**Calculated values of outward shift of the neighbours, maximum shift of a host atom and defect formation energy across point defects in crystals that contain nickel**

For 11 point defects in crystals that contain nickel, the outward shift of the neighbours, maximum shift of a host atom and defect formation energy were calculated with r2SCAN using VASP, and the results are collected in the table below.

```
crystal,crystal structure,defect,mean outward shift of neighbours (Å),max. shift of a host atom (Å),defect formation energy (eV)
RbNiCl3,P6_3/mmc,"Ni vacancy, cell of 29 atoms",0.167,0.235,3.848
HfAlNi,P-62m,"Hf vacancy, cell of 26 atoms",-0.062,0.461,3.537
YNbNi2Sn2,R3m,"Nb vacancy, cell of 23 atoms",-0.382,1.657,3.423
Co3NiSi8,Pm-3m,"Si-on-Co antisite, cell of 24 atoms",0.131,0.131,3.121
NiGe2,fluorite,"Ge-on-Ni antisite, cell of 24 atoms",0.139,0.139,2.680
MnNiSb,half-Heusler,"Mn vacancy, cell of 23 atoms",0.036,0.036,1.662
TlNi2Se2,I4/mmm,"Se-on-Tl antisite, cell of 25 atoms",-0.020,0.417,1.425
Ni7Ag,Fm-3m,"Ni vacancy (next to 2 Ag and 10 Ni), cell of 31 atoms",-0.010,0.160,1.147
NiCu2,Immm,"Ni vacancy, cell of 26 atoms",-0.013,0.024,1.133
NiB,Cmcm,"B vacancy, cell of 23 atoms",-0.021,0.099,0.195
AlNiCu,P3m1,"Al-on-Ni antisite, cell of 27 atoms",0.009,0.069,-0.526
```

Sorting the table by defect formation energy shows the maximum shift of a host atom generally increasing as well, with some exceptions. The tendency does not hold for the Si-on-Co antisite in Co3NiSi8 and the Se-on-Tl antisite in TlNi2Se2. The defect formation energy is 3.121 eV for the Si-on-Co antisite in Co3NiSi8 and 1.425 eV for the Se-on-Tl antisite in TlNi2Se2, while the maximum shift of a host atom is 0.131 Å and 0.417 Å respectively, so the maximum shift of a host atom of the Si-on-Co antisite in Co3NiSi8 is smaller. In terms of maximum shift of a host atom, the extremes are the Nb vacancy in YNbNi2Sn2 (1.657 Å) and the Ni vacancy in NiCu2 (0.024 Å). The energies below are for neutral defects, taking the pure elements as the source and sink of the exchanged atoms.